Point defects in crystals that contain nitrogen and their change in volume per atom, maximum gap near the Fermi level and distance to the site's neighbours

We calculated the change in volume per atom, maximum gap near the Fermi level and distance to the site's neighbours of 11 point defects in crystals that contain nitrogen with r2SCAN in VASP 6.6.1. The results are collected in the table below.

| crystal | crystal structure | defect | change in volume (%) | max. gap near the Fermi level (eV) | mean distance to neighbours (Å) |
|---|---|---|---|---|---|
| ScGaN2 | P3m1 | Si-doped, cell of 36 atoms | −0.27 | 2.381 | 1.800 |
| SiGe5N8 | Pm | 6.25% O | 1.66 | 2.276 | 1.891 |
| P3N5 | Imm2 | 8.33% Si | 0.96 | 3.230 | 1.695 |
| Sc2InN3 | C2/m | 8.33% C | 0.97 | 0.650 | 2.314 |
| YScAl2N4 | P2/m | Sn-doped, cell of 32 atoms | 0.08 | 1.389 | 2.239 |
| Sc2GaIn2N5 | R3m | 20% C | 2.42 | 0.333 | 2.340 |
| Ga3PN2 | R3 | Ge-doped, cell of 24 atoms | 0.97 | 0.221 | 2.199 |
| Sc4AlN5 | Immm | 10% O | −0.33 | 0.877 | 2.263 |
| LuYN2 | P-3m1 | 5.56% S | 2.23 | 0.426 | 2.616 |
| Al2B3N5 | Cm | 6.67% C | 0.68 | 2.639 | 1.548 |
| SiGe2Sn3N8 | Pm | 6.25% S | 4.45 | 0.444 | 2.316 |

Of all crystals in the table, P3N5 with 8.33% Si has the largest maximum gap near the Fermi level and Ge-doped Ga3PN2 the smallest. When the crystals are compared by distance to the site's neighbours, those with a larger distance to the site's neighbours mostly have a smaller maximum gap near the Fermi level. Sc2InN3 with 8.33% C and Ge-doped Ga3PN2 do not follow this tendency. Sc2InN3 with 8.33% C has the larger distance to the site's neighbours (2.314 Å against 2.199 Å), but its maximum gap near the Fermi level is larger (0.650 eV against 0.221 eV).